## Table of refractive index and elastic constant C11 for crystals that contain nitrogen

The 13 crystals that contain nitrogen in the table come with their refractive index and elastic constant C11. These are PBE results from the unnamed code.

| crystal | structure | long-wavelength refractive index | C11 (GPa) |
|---|---|---|---|
| Ge3N4 | P6_3/m | 2.293 | 281.4 |
| ScInN2 | R-3m | 3.042 | 357.0 |
| YSc2GaN4 | R3m | 3.185 | 342.5 |
| Ti3Si3N8 | P-6 | 2.545 | 251.1 |
| AlN | wurtzite | 2.133 | 372.9 |
| GaN | zinc blende | 2.480 | 253.1 |
| ScAlIn2N4 | P-42m | 2.590 | 195.4 |
| Hf3Si3N8 | P-6 | 2.350 | 222.7 |
| GaN | wurtzite | 2.453 | 323.7 |
| Si3Ge3N8 | R-3m | 2.479 | 563.5 |
| Sc3AlInN5 | R3m | 2.995 | 385.7 |
| ScGa2N3 | P6_3mc | 2.538 | 267.3 |
| SiGe3Sn2N8 | R-3m | 2.740 | 416.7 |

The elastic constant C11 ranges from 195.4 GPa for ScAlIn2N4 to 563.5 GPa for Si3Ge3N8. The table shows no clear link between elastic constant C11 and refractive index. Among the entries, 3 contain germanium. Their elastic constant C11 averages 420.5 GPa, while the other crystals average 297.1 GPa.

Some of these crystals exist only on paper. Calculations of this kind do not tell us which ones can be made.